Density of states near the Fermi level and maximum atomic spin moment across crystals that contain nickel

This entry collects density of states near the Fermi level and maximum atomic spin moment of 8 crystals that contain nickel. We calculated everything with r2SCAN, using VASP. All geometries had been relaxed with PBE before this step.

| crystal | structure | DOS within 0.2 eV of the Fermi level (states/eV per atom) | max. spin moment of an atom (μB) |
|---|---|---|---|
| Ni3Pd2 | I4/mmm | 1.23 | 0.872 |
| Ni2Pd | CdI2 type | 1.22 | 0.858 |
| CoNiRu | P3m1 | 1.14 | 1.959 |
| Co2NiIr | Pmmm | 1.01 | 2.064 |
| FeNiPt | P3m1 | 0.80 | 3.112 |
| BaSrCoNiO5 | Pmmm | 0.64 | 2.677 |
| ZnFeNiAu | Pmm2 | 0.63 | 3.108 |
| MnNiBi2 | P-3m1 | 0.52 | 4.023 |

Roughly speaking, maximum atomic spin moment runs against density of states near the Fermi level: a higher density of states near the Fermi level mostly goes with a smaller maximum atomic spin moment. Compare Ni3Pd2 with Ni2Pd: density of states near the Fermi level is 1.23 states/eV per atom and 1.22 states/eV per atom, maximum atomic spin moment is 0.872 μB and 0.858 μB. So Ni3Pd2 has the higher density of states near the Fermi level but the larger maximum atomic spin moment. The density of states near the Fermi level runs from 0.52 states/eV per atom for MnNiBi2 up to 1.23 states/eV per atom for Ni3Pd2.